Results for crystals of space group Pmc2_1: volume per atom, maximum zone-centre phonon frequency without LO shift, minimum direct gap and minimum optical phonon frequency

This table holds calculated volume per atom, maximum zone-centre phonon frequency without LO shift, minimum direct gap and minimum optical phonon frequency for 7 crystals of space group Pmc2_1. The calculations used PBEsol and were run in Quantum ESPRESSO 7.5.

| crystal | volume per atom (Å³) | max. phonon at Γ, no LO shift (cm⁻¹) | minimum direct gap (eV) | min. optical phonon at Γ (cm⁻¹) |
|---|---|---|---|---|
| AlBN2 | 8.05 | 1007.45 | 4.539 | 251.33 |
| B2PN | 8.58 | 956.68 | 0.851 | 241.98 |
| InAlN2 | 12.72 | 707.42 | 1.321 | 94.14 |
| AlSbN2 | 15.99 | 768.43 | 0.986 | 91.17 |
| TaNbO5 | 17.19 | 1012.44 | 2.711 | 53.80 |
| LiHS | 15.20 | 2570.60 | 3.264 | 42.18 |
| AgHS | 16.46 | 2474.20 | 1.191 | 25.68 |

In most cases, the crystal with the larger volume per atom has the lower minimum optical phonon frequency. The tendency does not hold for AlSbN2 and LiHS. Here AlSbN2 has the larger volume per atom, 15.99 Å³ against 15.20 Å³, but a higher minimum optical phonon frequency, 91.17 cm⁻¹ against 42.18 cm⁻¹. TaNbO5 has the largest volume per atom in the table, at 17.19 Å³. AlBN2 has the smallest, at 8.05 Å³. The 4 crystals that contain nitrogen have a mean volume per atom of 11.34 Å³. The others have a mean of 16.28 Å³.